We computed density, volume per atom and maximum atomic spin moment with PBEsol in the unnamed code for 10 crystals that contain manganese, and the table gives the results.

\begin{tabular}{lrrr}
\hline
crystal & density (g/cm³) & volume per atom (Å³) & max. spin moment of an atom (μB) \\
\hline
Na2MnCl4 (Pbam) & 2.6 & 22.002 & 4.298 \\
BaMn2Sn2 (I4/mmm) & 6.6 & 24.364 & 3.601 \\
Rb6MnO4 (P6\_3mc) & 4.4 & 21.564 & 3.436 \\
Mn3FeNi7Pt5 (P2) & 13.5 & 12.399 & 3.367 \\
Mn5In6Co (Immm) & 7.7 & 18.471 & 2.917 \\
Mn2IrGe (F-43m) & 12.4 & 12.539 & 2.880 \\
MnFe2Co8Pt (Pmm2) & 10.5 & 10.944 & 2.584 \\
MnFe4Co3 (Im-3m) & 8.6 & 10.998 & 2.569 \\
LiMn4CuS8 (F-43m) & 4.1 & 15.839 & 2.301 \\
Th2MnN3 (Immm) & 11.2 & 13.884 & 1.401 \\
\hline
\end{tabular}

On the whole, a crystal with a larger volume per atom usually has a lower density. The tendency does not hold for BaMn2Sn2 and LiMn4CuS8. The volume per atom is 24.364 Å³ for BaMn2Sn2 and 15.839 Å³ for LiMn4CuS8, while the density is 6.6 g/cm³ and 4.1 g/cm³ respectively, so the density of BaMn2Sn2 is higher. Density depends on both mass and volume. For BaMn2Sn2 the larger volume per atom is outweighed by heavier atoms, 96.9 u on average compared with 39.1 u for LiMn4CuS8, so BaMn2Sn2 ends up denser. MnFe2Co8Pt and Mn3FeNi7Pt5 form one more exception. Although Mn3FeNi7Pt5 has the larger volume per atom (12.399 Å³, compared with 10.944 Å³ for MnFe2Co8Pt), the density of Mn3FeNi7Pt5 is higher, at 13.5 g/cm³ against 10.5 g/cm³. Mn3FeNi7Pt5 is denser than MnFe2Co8Pt even though it has the larger volume per atom. The reason is that its atoms are heavier on average, 100.4 u against 69.4 u.